Table of mean nearest-neighbour distance and minimum optical phonon frequency for crystals of space group I-4m2

Each row holds one of 10 crystals of space group I-4m2. The columns give mean nearest-neighbour distance and minimum optical phonon frequency. The values come from calculations with PBE in GPAW.

```
crystal     mean nearest-neighbour distance (Å)  min. optical phonon at Γ (cm⁻¹)
LaTaSi2O8                                 1.762                             99.1
Si5Ge                                     2.383                            111.7
YCoCuP2                                   2.434                            127.5
Zn2HgSe2S                                 2.475                             29.9
RbZn2AsS                                  2.515                             34.8
AlGa2SbAs2                                2.536                             58.0
GaIn2As3                                  2.596                             49.8
In3SbAs2                                  2.717                             41.3
Cd2HgTe2Se                                2.782                             24.6
MgHg2Te3                                  2.847                             21.6
```

The table shows a tendency. As the mean nearest-neighbour distance grows, the minimum optical phonon frequency mostly falls. The tendency fails for GaIn2As3 and Zn2HgSe2S. The mean nearest-neighbour distance is 2.596 Å for GaIn2As3 and 2.475 Å for Zn2HgSe2S. The minimum optical phonon frequency is 49.8 cm⁻¹ for GaIn2As3 and 29.9 cm⁻¹ for Zn2HgSe2S, so that of GaIn2As3 is higher. Another departure from the tendency involves YCoCuP2 and LaTaSi2O8. Of the two, YCoCuP2 has the larger mean nearest-neighbour distance (2.434 Å versus 1.762 Å). Its minimum optical phonon frequency is higher, however, with 127.5 cm⁻¹ versus 99.1 cm⁻¹ for LaTaSi2O8. At 2.847 Å, MgHg2Te3 has the largest mean nearest-neighbour distance in the table. At the other end stands LaTaSi2O8, with 1.762 Å.